# Table of formation energy, magnetocrystalline anisotropy energy and density of states near the Fermi level for crystals of space group R-3m

The table lists the formation energy, magnetocrystalline anisotropy energy and density of states near the Fermi level of 10 crystals of space group R-3m, calculated with PBEsol in VASP. The mean atomic mass is not a computed result. It follows from the chemical formula.

| crystal | formation energy (eV/atom) | magnetic anisotropy, positive for an easy axis (meV/atom) | mean atomic mass (u) | DOS within 0.2 eV of the Fermi level (states/eV per atom) |
|---|---|---|---|---|
| Ni5Cu3 | 0.022 | 0.002 | 60.51 | 1.2 |
| InFe6Si | -0.078 | 0.008 | 59.75 | 0.8 |
| In2Fe4Co | 0.119 | -0.016 | 73.14 | 0.7 |
| Co5Cu3 | 0.146 | -0.074 | 60.66 | 1.1 |
| Ga2Fe4Co | -0.161 | 0.067 | 60.25 | 0.8 |
| Fe6Si | -0.216 | 0.038 | 51.88 | 0.9 |
| Al2Fe4Co | -0.270 | 0.090 | 48.04 | 0.9 |
| Fe6SiSn | -0.154 | 0.027 | 60.23 | 0.7 |
| Fe6SiPb | 0.036 | 0.010 | 71.29 | 0.8 |
| Fe5Cu3 | 0.166 | 0.246 | 58.73 | 1.0 |

No crystal in the table exceeds the magnetocrystalline anisotropy energy of Fe5Cu3, which is 0.246 meV/atom. None falls below that of Co5Cu3, which is -0.074 meV/atom. The mean atomic mass and the magnetocrystalline anisotropy energy broadly move in opposite directions across the table. Ga2Fe4Co and InFe6Si depart from this. Ga2Fe4Co has the higher mean atomic mass (60.25 u against 59.75 u), yet its magnetocrystalline anisotropy energy is higher (0.067 meV/atom against 0.008 meV/atom). Likewise, the mean atomic mass of Fe6SiPb is higher than that of Ni5Cu3 (71.29 u against 60.51 u), but its magnetocrystalline anisotropy energy, at 0.010 meV/atom, is higher than that of Ni5Cu3 (0.002 meV/atom).